Calculated Young's modulus, elastic constant C12, formation energy and elastic constant C44 of crystals that contain tin

Below are the Young's modulus, elastic constant C12, formation energy and elastic constant C44 of 11 crystals that contain tin. All values were calculated with PBEsol, using the unnamed code.

| crystal | structure | Young's modulus (GPa) | C12 (GPa) | formation energy (eV/atom) | C44 (GPa) |
|---|---|---|---|---|---|
| SnPb6S7 | R-3m | 83.9 | 30.81 | -0.5494 | 51.15 |
| CaSn3Se4 | Pm-3m | 75.3 | 13.89 | -0.8515 | 17.13 |
| Sn5C3 | P-43m | 92.8 | 70.84 | 0.9488 | 40.40 |
| Ba3Hf2SnO9 | P4/mmm | 254.4 | 82.74 | -3.0597 | 92.76 |
| Ba4Zr3SnO12 | P4/mmm | 242.8 | 82.51 | -3.1176 | 87.05 |
| YSn3 | Cu3Au type | 57.2 | 57.69 | -0.5234 | 32.39 |
| GeSn2C | P6_3mc | 82.8 | 51.21 | 0.6541 | 30.20 |
| Nb4Sn3 | I4/mmm | 194.0 | 115.79 | -0.1855 | 79.95 |
| Sn2PbO4 | P4_2/mbc | 37.3 | 46.66 | -1.1305 | 18.86 |
| ZnGa2SnN4 | I-42m | 214.7 | 135.67 | -0.3030 | 121.44 |
| CuAgSn | R-3m | 67.6 | 79.22 | 0.0588 | 14.68 |

The highest Young's modulus belongs to Ba3Hf2SnO9 (254.4 GPa), the lowest Young's modulus to Sn2PbO4 (37.3 GPa). In most cases, a crystal whose elastic constant C44 is higher also has a higher Young's modulus.

An exception: YSn3, with a higher elastic constant C44 than CaSn3Se4 (32.39 GPa against 17.13 GPa), has a Young's modulus of 57.2 GPa, which is lower than the 75.3 GPa of CaSn3Se4. Likewise, Sn2PbO4 has a higher elastic constant C44 than CuAgSn (18.86 GPa vs. 14.68 GPa) and nevertheless a lower Young's modulus (37.3 GPa vs. 67.6 GPa).